## Calculated maximum shift of a host atom, defect formation energy and gap between filled and empty levels for point defects in crystals that contain selenium

Using VASP with PBEsol, I calculated the maximum shift of a host atom, defect formation energy and gap between filled and empty levels of 11 point defects in crystals that contain selenium, as listed below.

| crystal | crystal structure | defect | max. shift of a host atom (Å) | defect formation energy (eV) | gap between filled and empty levels (eV) |
|---|---|---|---|---|---|
| Si4SeN4O | Cm | N interstitial, cell of 31 atoms | 0.46 | 3.94 | 1.0 |
| Cs2Se | Pnma | Se interstitial, cell of 25 atoms | 1.04 | 3.13 | 2.0 |
| Zn2TeSe | P3m1 | Te vacancy, cell of 35 atoms | 0.74 | 2.60 | 0.8 |
| Al2Se3 | Cc | Se vacancy (site 2 of 3), cell of 29 atoms | 1.19 | 1.91 | 1.5 |
| AlAgSe2 | I-42d | Se interstitial, cell of 33 atoms | 1.47 | 1.58 | 1.0 |
| MgCdSe2 | I-42d | Cd-on-Mg antisite, cell of 32 atoms | 0.06 | 1.32 | 1.4 |
| AlInCu2Se4 | I-4 | Al-on-Cu antisite (site 2 of 2), cell of 32 atoms | 0.26 | 1.28 | 0.0 |
| BiSb3Te3Se3 | – | Se-on-Sb antisite (next to 3 Se), sheet, cell of 20 atoms | 0.80 | 1.15 | 0.0 |
| SnSeS | I4_1md | Se interstitial, cell of 25 atoms | 0.98 | 1.10 | 0.0 |
| Zn3Hg3TeSe5 | P3m1 | Hg interstitial, cell of 37 atoms | 1.66 | 0.95 | 0.1 |
| Zn6Te2SeS3 | Pmm2 | Li interstitial, cell of 25 atoms | 0.16 | 0.50 | 0.0 |

I could not see any clear link between the gap between filled and empty levels and the maximum shift of a host atom in these results. The smallest maximum shift of a host atom belonged to the Cd-on-Mg antisite in MgCdSe2 (0.06 Å) and the largest maximum shift of a host atom to the Hg interstitial in Zn3Hg3TeSe5 (1.66 Å).

All defects were treated as neutral, with energies referenced to exchanging atoms with the pure elements.